Crystals of three elements: minimum optical phonon frequency and minimum direct gap

This table holds minimum optical phonon frequency and minimum direct gap for 10 crystals of three elements. The calculations used LDA as implemented in SIESTA.

```
crystal           min. optical phonon at Γ (cm⁻¹)  minimum direct gap (eV)
GaBN2 (P3m1)                                265.9                      3.6
ScGaN2 (P-4m2)                              193.2                      3.0
TaBO4 (I4_1/amd)                            130.8                      3.6
ZnAl2S4 (spinel)                            116.0                      2.3
MgIn2O4 (spinel)                             79.1                      1.9
Zn3CdO4 (P3m1)                               44.0                      0.2
ZnCd3Se4 (Pm)                                30.5                      0.7
Zn2CdTe3 (I-4m2)                             29.0                      1.1
In2SeS (P3m1)                                25.4                      0.4
Cd3Te2Se (I-4m2)                             18.4                      0.5
```

Where the minimum direct gap is larger, the minimum optical phonon frequency is usually higher too. Zn2CdTe3 and Zn3CdO4 break the trend. With 1.1 eV, the minimum direct gap of Zn2CdTe3 is larger than the 0.2 eV of Zn3CdO4. The minimum optical phonon frequency of Zn2CdTe3 is lower, though: 29.0 cm⁻¹ against 44.0 cm⁻¹. The 4 crystals that contain cadmium have a mean minimum optical phonon frequency of 30.5 cm⁻¹. For the others, the mean is 135.1 cm⁻¹.